Densities of states near the Fermi level for a set of crystals that contain germanium

This section collects densities of states near the Fermi level for 12 crystals that contain germanium. The values are results of PBE calculations carried out with Quantum ESPRESSO. The crystal structures used here had been relaxed beforehand with PBEsol. Note on the table: the mean atomic mass follows from the formula and is not an output of the calculations.

| crystal | structure | DOS within 0.2 eV of the Fermi level (states/eV per atom) | mean atomic mass (u) |
|---|---|---|---|
| Co5Si3Ge2 | P4/mmm | 0.614 | 52.4 |
| MnGe | P2_13 | 0.579 | 63.8 |
| TaW3Si3Ge | Pmm2 | 0.553 | 111.2 |
| Ni3PtGe4 | R3 | 0.396 | 82.7 |
| CoNi2AgGe4 | Pm | 0.345 | 71.8 |
| TlGeN2 | P6_3/mmc | 0.334 | 76.3 |
| ZrSi4Ge2C3 | R3m | 0.312 | 38.5 |
| NiPdPt2Ge4 | Pm | 0.305 | 105.7 |
| Ge5C3 | P3m1 | 0.294 | 49.9 |
| Ni3PdSi3Ge | Pm | 0.278 | 54.9 |
| NiPdSiGe | Pmn2_1 | 0.257 | 66.5 |
| Pt2SiGe | P4mm | 0.159 | 122.7 |

The highest density of states near the Fermi level in the table belongs to Co5Si3Ge2, at 0.614 states/eV per atom, and the lowest to Pt2SiGe, at 0.159 states/eV per atom. For these crystals, knowing the mean atomic mass says little about the density of states near the Fermi level.